Volume per atom and formation energy of crystals that contain sulfur from calculation

The table below lists 9 crystals that contain sulfur together with their volume per atom and formation energy, all of which were calculated with rev-vdW-DF2 in CP2K 2026.2.

```
crystal            volume per atom (Å³)  formation energy (eV/atom)
SrBiS2F (P4/nmm)                   23.4                       -1.94
TiS3 (P2_1/m)                      18.4                       -1.24
MgPb2SeS2 (P-3m1)                  25.0                       -0.87
ZnCd3S4 (P3m1)                     24.4                       -0.77
WMoSe3S (P3m1)                     20.1                       -0.70
W3MoTe4S4 (Pm)                     22.2                       -0.48
Ta3WTe7S (Pm)                      26.3                       -0.36
Hf2H4SeS (P4/mmm)                  18.4                       -0.34
Ge6Te2SeS3 (C2/m)                  23.4                       -0.29
```

No clear trend emerges when the volume per atom is set against the formation energy for the crystals listed here.